This table holds calculated values of the minimum direct gaps for 14 crystals that contain gallium. The calculations were done in Quantum ESPRESSO at the rVV10 level. All structures had first been relaxed with r2SCAN, and the calculations were then done on those structures. The mean atomic mass is not a calculated result. It follows directly from the chemical formula.

```
crystal            minimum direct gap (eV)  mean atomic mass (u)
Ga4SbAsP2 (I-42m)                     0.50                    67
GaIn2P3 (Imm2)                        0.71                    65
Ga3As2P (Imm2)                        0.74                    65
AgGaS2 (I-42d)                        0.98                    60
Al5Ga3As8 (Cm)                        0.95                    59
YGaIn2N4 (Pm)                         0.63                    56
GaP (wurtzite)                        1.34                    50
ScGaIn2N4 (Pm)                        0.87                    50
ZnGaNO (Pmc2_1)                       1.14                    41
NaGaS2 (I-42d)                        2.52                    39
NbGaO4 (C2/m)                         3.85                    38
LiGaS2 (I-42d)                        2.94                    35
Al2GaN3 (P4/nmm)                      2.39                    28
AlGaB2N4 (Cm)                         4.07                    22
```

Crystals with a larger minimum direct gap mostly have a lower mean atomic mass, although this is a tendency rather than a strict rule. Not every pair follows this. Although Ga3As2P has a larger minimum direct gap than YGaIn2N4 (0.74 eV against 0.63 eV), its mean atomic mass is higher (65 u against 56 u). Among these crystals, AlGaB2N4 has the largest minimum direct gap, at 4.07 eV, and Ga4SbAsP2 the smallest minimum direct gap, at 0.50 eV.